This table collects calculated density of states near the Fermi level and distance to the site's neighbours for 15 point defects in crystals that contain silicon. The method throughout is r2SCAN, and the program is VASP.

| crystal | crystal structure | defect | DOS within 0.4 eV of the Fermi level (states/eV per atom) | mean distance to neighbours (Å) |
|---|---|---|---|---|
| SiGeSn | Pmm2 | 25% In | 0.11 | 2.76 |
| Si5Sn3 | P3m1 | Mg-doped, cell of 32 atoms | 0.12 | 2.68 |
| SiSn2 | Imma | Al-doped, cell of 30 atoms | 0.13 | 2.64 |
| Si3C | P-4m2 | 8.33% Al | 0.16 | 2.34 |
| PtSi | Pnma | 6.25% Al | 0.22 | 2.64 |
| TaSiAs | P4/nmm | 12.5% Zr | 0.23 | 2.74 |
| NiPdSi | P-62m | Ge-doped, cell of 27 atoms | 0.27 | 2.41 |
| NbSiC2 | Pm | 20% Ta | 0.29 | 2.15 |
| NiPt3Si4 | Pm | 12.5% As | 0.30 | 2.64 |
| ScAuSi | P-6m2 | 25% Ti | 0.30 | 2.95 |
| NiSi | P2_13 | 12.5% Al | 0.40 | 2.60 |
| TiVSi4 | P2_1/m | Cr-doped, cell of 24 atoms | 0.42 | 2.57 |
| Ti2MoSi2 | P4/mbm | Cr-doped, cell of 30 atoms | 0.47 | 2.51 |
| Ti2SiGe | C2/m | 25% As | 0.52 | 2.89 |
| MoSi | P2_13 | 12.5% Bi | 0.57 | 2.93 |

Among these crystals the density of states near the Fermi level is highest for MoSi with 12.5% Bi and lowest for SiGeSn with 25% In, with values of 0.57 states/eV per atom and 0.11 states/eV per atom. In this table the distance to the site's neighbours and the density of states near the Fermi level show no clear relation to each other. Of the crystals listed, 3 contain tin. Their mean density of states near the Fermi level is 0.12 states/eV per atom, while that of the others is 0.35 states/eV per atom. ScAuSi with 25% Ti and MoSi with 12.5% Bi have nearly the same distance to the site's neighbours (2.95 Å and 2.93 Å), but clearly different densities of states near the Fermi level: 0.30 states/eV per atom and 0.57 states/eV per atom.